This brief collects calculated values of lattice parameter c and minimum optical phonon frequency for 8 crystals with the wurtzite structure. All calculations were done with SevenNet-l3i5+D3(BJ) in SevenNet.

| crystal | c (Å) | min. optical phonon at Γ (cm⁻¹) |
|---|---|---|
| InN | 5.751 | 84.7 |
| CdTe | 7.567 | 22.4 |
| CdS | 6.787 | 34.4 |
| GaSb | 7.065 | 40.2 |
| GaAs | 6.581 | 58.9 |
| GaP | 6.326 | 81.0 |
| AlAs | 6.556 | 72.5 |
| ZnO | 5.266 | 88.3 |

As a rule, the minimum optical phonon frequency is lower where the lattice parameter c is larger, though the trend is not strict. One exception is GaSb. Its lattice parameter c of 7.065 Å is larger than the 6.787 Å of CdS, but its minimum optical phonon frequency, 40.2 cm⁻¹, is higher than that of CdS, 34.4 cm⁻¹. Replacing one element by the next in its group lowers the minimum optical phonon frequency every time in this series: GaP 81.0 cm⁻¹, GaAs 58.9 cm⁻¹, GaSb 40.2 cm⁻¹. Of all entries, CdTe shows the lowest minimum optical phonon frequency, 22.4 cm⁻¹, while ZnO shows the highest, 88.3 cm⁻¹.